## Density, volume per atom and lattice parameter c of crystals of space group P-3 that contain oxygen

The table lists the density, volume per atom and lattice parameter c of 7 crystals of space group P-3 that contain oxygen, calculated with MACE-MPA-0 in MACE 0.3.16. The mean atomic mass is taken from the formula rather than from the calculations.

```json
[
  {"crystal": "BaLi2MgP2O8", "density (g/cm³)": 3.75, "volume per atom (Å³)": 11.557, "c (Å)": 7.1908, "mean atomic mass (u)": 26.1},
  {"crystal": "Ba3P6N8O6", "density (g/cm³)": 4.35, "volume per atom (Å³)": 13.362, "c (Å)": 6.3064, "mean atomic mass (u)": 35.0},
  {"crystal": "Na2TeO3", "density (g/cm³)": 3.90, "volume per atom (Å³)": 15.724, "c (Å)": 6.3796, "mean atomic mass (u)": 36.9},
  {"crystal": "CsSbP2O8", "density (g/cm³)": 3.78, "volume per atom (Å³)": 16.283, "c (Å)": 9.3122, "mean atomic mass (u)": 37.1},
  {"crystal": "KNa3Te2O6", "density (g/cm³)": 3.78, "volume per atom (Å³)": 16.833, "c (Å)": 6.4841, "mean atomic mass (u)": 38.3},
  {"crystal": "K2Si2Pb2O7", "density (g/cm³)": 4.84, "volume per atom (Å³)": 17.428, "c (Å)": 7.9733, "mean atomic mass (u)": 50.8},
  {"crystal": "K3NaTe2O6", "density (g/cm³)": 3.54, "volume per atom (Å³)": 19.222, "c (Å)": 6.8529, "mean atomic mass (u)": 41.0}
]
```

K3NaTe2O6 has the largest volume per atom, 19.222 Å³, while BaLi2MgP2O8 has the smallest, 11.557 Å³. A larger volume per atom is, as a rule, accompanied by a higher mean atomic mass. K3NaTe2O6 and K2Si2Pb2O7 go against this tendency. The volume per atom of K3NaTe2O6 is larger (19.222 Å³ against 17.428 Å³), yet its mean atomic mass is lower: 41.0 u against 50.8 u. Averaged over the 3 crystals that contain potassium, the volume per atom is 17.828 Å³. For the rest it is 14.232 Å³.